Defect formation energy and density of states near the Fermi level of point defects in crystals that contain titanium

Using the unnamed code with r2SCAN, the defect formation energy and density of states near the Fermi level were calculated for 11 point defects in crystals that contain titanium, and the results are collected in the table below.

| crystal | crystal structure | defect | defect formation energy (eV) | DOS within 0.4 eV of the Fermi level (states/eV per atom) |
|---|---|---|---|---|
| TiGe2 | Fddd | O interstitial, cell of 37 atoms | −0.78 | 0.37 |
| TiMo8 | I4/mmm | H interstitial, cell of 28 atoms | 0.02 | 0.52 |
| ZrTiN2 | R-3m | Ti-on-Zr antisite, cell of 32 atoms | 0.08 | 0.38 |
| TiIr2WO8 | Immm | H interstitial, cell of 25 atoms | 0.09 | 0.23 |
| Ti3TaSi8 | Cm | Si vacancy (site 1 of 6), cell of 23 atoms | 0.13 | 0.27 |
| Ti | fcc | Ti interstitial, cell of 37 atoms | 2.71 | 1.51 |
| TiTaC | Imma | C vacancy (next to 2 Ta and 4 Ti), cell of 23 atoms | 2.82 | 0.66 |
| TiTaNb2N4 | P3m1 | N vacancy (next to 3 Ta and 3 Ti), +1.5% biaxial strain in the (0001) plane, cell of 31 atoms | 3.20 | 0.34 |
| Ti5Ni4P4 | I4/m | Ti vacancy (4-fold site), cell of 25 atoms | 3.21 | 0.70 |
| Ti4C3N | Pm-3m | C interstitial, cell of 33 atoms | 4.11 | 0.25 |
| TiTaCN | R3m | C interstitial, cell of 29 atoms | 5.23 | 0.33 |

No clear tendency links the density of states near the Fermi level to the defect formation energy in these results. The Ti interstitial in Ti has the highest density of states near the Fermi level in the table (1.51 states/eV per atom), while the lowest density of states near the Fermi level belongs to the H interstitial in TiIr2WO8 (0.23 states/eV per atom).

All defects considered here are neutral. Their energies refer to atoms exchanged with the pure elements.